Crystals that contain boron, calculated elastic constant C11, elastic constant C12, density and maximum zone-centre phonon frequency without LO shift

For 10 crystals that contain boron, the elastic constant C11, elastic constant C12, density and maximum zone-centre phonon frequency without LO shift were calculated at the SevenNet-0 level in SevenNet. The results are tabulated below.

```
crystal	structure	C11 (GPa)	C12 (GPa)	density (g/cm³)	max. phonon at Γ, no LO shift (cm⁻¹)
CoRe2B2	P4/mbm	352.4	263	14.762	589.11
SmB5P	P4mm	255.8	34	4.819	1272.14
Ni3B	R-3c	235.7	164	7.771	597.53
Na2GaBC2	P-6m2	172.8	139	3.253	797.66
AlBSbN	P3m1	119.1	49	5.139	1155.39
InBP2	P-4m2	110.2	35	4.412	606.21
Ba3Mg2HgB3O9F3	R3	100.6	68	4.812	1265.74
LiPbBO4	I-4	98.5	32	5.592	758.09
RbZn2BBr2O3	R32	70.7	31	3.259	1211.23
BSbO4	P3_121	59.5	21	4.457	936.08
```

A higher elastic constant C11 mostly went together with a higher elastic constant C12. SmB5P and Ba3Mg2HgB3O9F3 went against this trend. SmB5P had the higher elastic constant C11 of the two (255.8 GPa against 100.6 GPa), yet its elastic constant C12 was lower: 34 GPa against 68 GPa.